The table below gives the effective electron mass and effective hole mass of 8 crystals of four elements, calculated with PBEsol in VASP.

```
crystal      structure  electron mass (mₑ)  hole mass (mₑ)
Cs2CaV4O12      P4/mmm                2.10             2.6
AlAgW2O8          C2/c                2.39             1.8
Cs2KLiCl4         P4mm                0.53             1.8
ScAl2BiO6           R3                0.59             1.5
LiLaW2Se8          I-4                0.79             1.0
Mg6TeSeS4         P3m1                0.23             0.4
GaTlTeSe        P4/mbm                0.40             0.4
Al2In3As3P2         Cm                0.06             0.1
```

There is a general tendency for the effective hole mass to be larger where the effective electron mass is larger. This does not hold for LiLaW2Se8 and Cs2KLiCl4. The effective electron mass of LiLaW2Se8 is larger, at 0.79 mₑ against 0.53 mₑ, but its effective hole mass is smaller, at 1.0 mₑ against 1.8 mₑ.

The effective electron mass ranges from 0.06 mₑ for Al2In3As3P2 to 2.39 mₑ for AlAgW2O8. The 3 crystals that contain oxygen have a mean effective electron mass of 1.69 mₑ, the others one of 0.40 mₑ.